This table gives 7 crystals of two elements and their degree of spin polarisation near the Fermi level, net spin moment per atom, volume per atom and Fermi velocity. All values come from PBE calculations run in Quantum ESPRESSO.

```
crystal,structure,degree of spin polarisation (%),net moment per atom (μB),volume per atom (Å³),mean Fermi velocity (×10⁵ m/s)
NiAu,WC type,69.5,0.198,14.7,2.5
NiPt,P4/nmm,56.0,0.494,13.4,2.8
Co3B,P-3m1,50.2,0.804,9.6,3.0
FeCo3,P4/mmm,70.7,1.905,11.2,3.1
MnZn3,R-3m,19.2,0.707,14.2,4.1
Fe3Co,P4/mmm,15.9,2.346,11.5,4.2
CoCu3,P-6m2,50.5,0.404,11.6,4.3
```

Among these crystals, the volume per atom is largest for NiAu and smallest for Co3B. The values are 14.7 Å³ and 9.6 Å³. The table shows a tendency. The larger the net spin moment per atom, the smaller the volume per atom, in most cases.

MnZn3 goes against this tendency when set beside CoCu3. Its net spin moment per atom is larger (0.707 μB against 0.404 μB). Its volume per atom is larger (14.2 Å³ against 11.6 Å³). An additional exception involves Fe3Co and Co3B. Fe3Co has a larger net spin moment per atom, with 2.346 μB against 0.804 μB for Co3B. Its volume per atom of 11.5 Å³ is nevertheless larger than the 9.6 Å³ of Co3B. Averaged over the 4 crystals that contain cobalt, the volume per atom is 11.0 Å³. Averaged over the others, it is 14.1 Å³.